The distance to the site's neighbours and change in volume per atom of 16 point defects in crystals that contain titanium have been calculated with r2SCAN, using the unnamed code. The results are collected in the following table.

| crystal | crystal structure | defect | mean distance to neighbours (Å) | change in volume (%) |
|---|---|---|---|---|
| ZrHfTi2Si8 | Amm2 | As-doped, cell of 36 atoms | 2.676 | 0.70 |
| TiNbAl6 | C2/m | Ga-doped, cell of 24 atoms | 2.815 | −0.21 |
| TiTaSi4 | Amm2 | 8.33% Ge | 2.616 | 1.15 |
| TiS | WC type | Sn-doped, cell of 36 atoms | 2.649 | 2.55 |
| La2Ti2O7 | Cmc2_1 | Nb-doped, cell of 44 atoms | 1.974 | 0.84 |
| TiAg | P4/nmm | In-doped, cell of 32 atoms | 2.950 | 0.76 |
| TiAl | P4/mmm | 12.5% Zr | 2.890 | 2.55 |
| TiAlRu2 | Heusler | Mn-doped, cell of 32 atoms | 2.583 | −0.62 |
| HfTi2Pt4Sb4 | I-42m | Ta-doped, cell of 44 atoms | 2.629 | 0.36 |
| TiAu | P4/nmm | Pd-doped, cell of 32 atoms | 2.970 | −0.41 |
| TiSe | NiAs type | Te-doped, cell of 36 atoms | 2.755 | 1.51 |
| Ti5Ga4 | P6_3/mcm | Ge-doped, cell of 36 atoms | 2.687 | 0.05 |
| Ti5Si3 | P6_3/mcm | V-doped, cell of 48 atoms | 2.563 | −0.62 |
| Ti4AlN3 | P6_3/mmc | 12.5% In | 2.928 | 0.58 |
| Hf2TiNbC4 | C2/m | Cl-doped, cell of 32 atoms | 2.508 | 3.01 |
| Ti3C2F | P-4m2 | 25% N | 2.168 | −1.28 |

Across these crystals, the distance to the site's neighbours gives no clear indication of the change in volume per atom.